# Computed layer spacing, mean nearest-neighbour distance and energy above the bulk for sheets that contain indium

The table lists the layer spacing, mean nearest-neighbour distance and energy above the bulk of 10 sheets that contain indium, calculated with r2SCAN+D3(BJ) in VASP.

```
crystal         form  layer spacing (Å)  mean nearest-neighbour distance (Å)  energy above the bulk (J/m²)
In2BiSbTe6  2 layers              10.26                                 2.97                           0.3
InSbTe3     2 layers              10.25                                 2.96                           0.3
InSbTe2S    2 layers               9.88                                 2.85                           0.4
In4Se3S     2 layers               8.40                                 2.60                           0.3
GaIn5Se6    2 layers               8.41                                 2.59                           0.3
ScInSe3     3 layers               9.77                                 2.58                           0.5
In6TeSe2S3  2 layers               8.48                                 2.58                           0.3
In2S3       3 layers               8.97                                 2.57                           0.3
InS         4 layers               8.15                                 2.52                           0.3
Ga5InSe6    2 layers               8.13                                 2.46                           0.3
```

Values of mean nearest-neighbour distance range from 2.46 Å for Ga5InSe6 to 2.97 Å for In2BiSbTe6. Crystals with a larger layer spacing tend to have a larger mean nearest-neighbour distance as well. Compared with In4Se3S, In2S3 has a larger layer spacing (8.97 Å versus 8.40 Å) and yet a smaller mean nearest-neighbour distance (2.57 Å versus 2.60 Å).